For this table we took 7 crystals of space group P3m1 and ran PBE+D3(BJ) calculations in Quantum ESPRESSO to get their densities of states near the Fermi level. We did not relax the structures in these runs. That had been done beforehand with PBEsol. The mean atomic mass in the table was not a calculated result. It followed directly from the formula.

| crystal | mean atomic mass (u) | DOS within 0.2 eV of the Fermi level (states/eV per atom) |
|---|---|---|
| Ga2InBi3 | 147 | 0.118 |
| ZnCuO2 | 40 | 0.652 |
| GaB3Sb2As2 | 62 | 0.056 |
| Al3InAsN3 | 39 | 0.112 |
| Al2GaSb2N | 64 | 0.265 |
| InB3AsN3 | 33 | 0.146 |
| GaIn3As2N2 | 74 | 0.108 |

Here mean atomic mass did not follow density of states near the Fermi level in either direction in any clear way. The 4 crystals that contain arsenic had a mean density of states near the Fermi level of 0.105 states/eV per atom, compared with 0.345 states/eV per atom for the others.